# Computed electron affinity, band gap and ionisation energy of films with (100) faces

This table holds calculated electron affinity, band gap and ionisation energy for 14 films with (100) faces. The calculations used vdW-DF-cx and were run in SIESTA. Before these calculations, I relaxed the crystal structures with PBEsol.

```
crystal          crystal structure    film  electron affinity (eV)  band gap (eV)  ionisation energy (eV)
Sr4BiSb(100)                  I4mm   5.0 Å                     0.5            0.3                   0.791
La2Si3N4O3(100)            P-42_1m   3.9 Å                     1.6            2.8                   4.431
HfO2(100)                 P4_2/nmc   5.3 Å                     1.9            2.6                   4.522
NaZnAs(100)                 P4/nmm   4.1 Å                     2.5            0.7                   3.149
ZrO2(100)                   Pca2_1   7.9 Å                     3.6            3.6                   7.133
LiAgSe(100)                   P2_1  12.3 Å                     3.6            1.4                   5.009
SnPb4Se5(100)               I4/mmm   8.6 Å                     3.7            0.8                   4.486
Zn4CdSe5(100)                I-4m2   8.1 Å                     3.7            2.0                   5.640
Ga3AsP2(100)                Cmc2_1  11.6 Å                     3.8            1.4                   5.155
NbAlO4(100)                   C2/m   5.8 Å                     3.9            3.6                   7.524
AlIn4As3P2(100)              I-4m2   6.3 Å                     4.6            0.4                   5.021
TaPO5(100)                  P4/nmm   6.5 Å                     5.0            2.9                   7.928
MgTaNbO6(100)              P-42_1m   7.1 Å                     5.1            2.7                   7.777
NaNiO2(100)                   C2/m   5.0 Å                     6.1            0.2                   6.319
```

Crystals with a higher ionisation energy mostly have a larger electron affinity as well. An exception to this is ZrO2(100). Its ionisation energy (7.133 eV) is higher than that of AlIn4As3P2(100) (5.021 eV), yet its electron affinity (3.6 eV) is smaller than the 4.6 eV of AlIn4As3P2(100). I found a further exception in LiAgSe(100) and SnPb4Se5(100). The ionisation energy of LiAgSe(100) is higher (5.009 eV versus 4.486 eV for SnPb4Se5(100)), but its electron affinity is smaller than that of SnPb4Se5(100) (3.6 eV versus 3.7 eV).